## Young's modulus, bulk modulus, maximum zone-centre phonon frequency without LO shift and minimum optical phonon frequency across crystals that contain nickel

Below are 14 crystals that contain nickel. For each, Young's modulus, bulk modulus, maximum zone-centre phonon frequency without LO shift and minimum optical phonon frequency were computed with MACE-MPA-0 in MACE.

| crystal | structure | Young's modulus (GPa) | bulk modulus (GPa) | max. phonon at Γ, no LO shift (cm⁻¹) | min. optical phonon at Γ (cm⁻¹) |
|---|---|---|---|---|---|
| CoNiTe4 | P-3m1 | 52 | 47.9 | 212 | 22.89 |
| NiCuSe2S2 | P2/m | 70 | 74.1 | 366 | 52.55 |
| SmFeNiSn2 | I-4m2 | 36 | 77.2 | 197 | 33.29 |
| Al4NiHg | R-3m | 97 | 81.9 | 300 | 76.74 |
| Co2NiPdGe4 | Pm | 153 | 132.9 | 254 | 91.22 |
| NiPd2MoGe2 | P-4m2 | 74 | 146.7 | 243 | 60.44 |
| Ni3Cu5 | Cm | 161 | 150.0 | 249 | 116.08 |
| Zn2Ni5Cu | I4/mmm | 171 | 155.1 | 265 | 96.08 |
| Ni4Ir4Si5Ge3 | Pm | 192 | 167.1 | 391 | 70.57 |
| NiPtGe | Amm2 | 83 | 167.6 | 262 | 57.31 |
| NiRu4Si10 | I4/m | 153 | 173.0 | 393 | 117.22 |
| TiTaNi4 | F-43m | 240 | 204.7 | 392 | 56.88 |
| Fe3Co4Ni2Si3 | P-3m1 | 139 | 213.6 | 288 | 73.63 |
| Ni2Pt3Ru5 | P2/m | 329 | 279.4 | 216 | 75.83 |

- Crystals with a higher Young's modulus tend to have a higher bulk modulus.
- Compare Zn2Ni5Cu with Fe3Co4Ni2Si3. The Young's modulus is 171 GPa for Zn2Ni5Cu and 139 GPa for Fe3Co4Ni2Si3. The bulk modulus is 155.1 GPa and 213.6 GPa. So Zn2Ni5Cu has the higher Young's modulus and yet the lower bulk modulus.
- No crystal in the table exceeds Ni2Pt3Ru5 in Young's modulus, at 329 GPa. None falls below SmFeNiSn2, at 36 GPa.